The 10 crystals of space group P-6m2 in the table below were calculated with GLLB-SC in GPAW, and for each we give the effective electron mass and band gap. The crystal structures had been relaxed with r2SCAN+D3(BJ) before these calculations.

| crystal | electron mass (mₑ) | band gap (eV) |
|---|---|---|
| MoTeSe | 0.68 | 0.63 |
| GaInSe2 | 0.13 | 1.27 |
| WMoSe4 | 0.56 | 1.41 |
| WMoTe2Se2 | 0.66 | 0.48 |
| GaSe | 0.14 | 1.75 |
| InSe | 0.12 | 1.01 |
| B2PN | 0.11 | 0.65 |
| WSeS | 0.41 | 1.09 |
| AlSe | 0.70 | 2.27 |
| GaS | 0.55 | 2.74 |

Of all the entries, AlSe reaches the largest effective electron mass (0.70 mₑ), while B2PN has the smallest effective electron mass (0.11 mₑ). The effective electron mass and the band gap vary largely independently of each other across the table.